Crystals of space group Pmm2 that contain carbon: Debye temperature, lattice parameter a and product of resistivity and mean free path

The Debye temperature, lattice parameter a and product of resistivity and mean free path shown here for 9 crystals of space group Pmm2 that contain carbon were not measured but calculated, with PBEsol as implemented in the unnamed code.

```
crystal,elastic Debye temperature (K),a (Å),resistivity × mean free path (×10⁻¹⁶ Ω m²)
Ta2SiC,378,2.89,13.414
TiWSiC,420,2.82,10.799
WMoSiC,472,2.92,12.721
NbWSiC,430,2.84,13.603
TiWC2,560,2.78,8.542
TaWSiC,391,2.85,14.655
VWSiC,476,2.78,14.717
TiTaCN,555,2.78,9.125
NbVCN,772,2.75,9.046
```

On the whole, the Debye temperature decreased as the lattice parameter a increased, so that crystals with a larger lattice parameter a mostly had a lower Debye temperature. A comparison of WMoSiC and TiWSiC gave a contrary result: WMoSiC had a larger lattice parameter a (2.92 Å, against 2.82 Å for TiWSiC), but its Debye temperature was higher (472 K, against 420 K).

The lattice parameter a was largest for WMoSiC, at 2.92 Å, and smallest for NbVCN, at 2.75 Å. In the series VWSiC 2.78 Å, NbWSiC 2.84 Å, TaWSiC 2.85 Å, where a single element was replaced by the next one down its group, the lattice parameter a rose at each step. A mean lattice parameter a of 2.85 Å was found for the 6 crystals that contain silicon, and one of 2.77 Å for the rest. The calculations gave no indication of whether every crystal considered could be synthesized. Some were known only as hypothetical structures.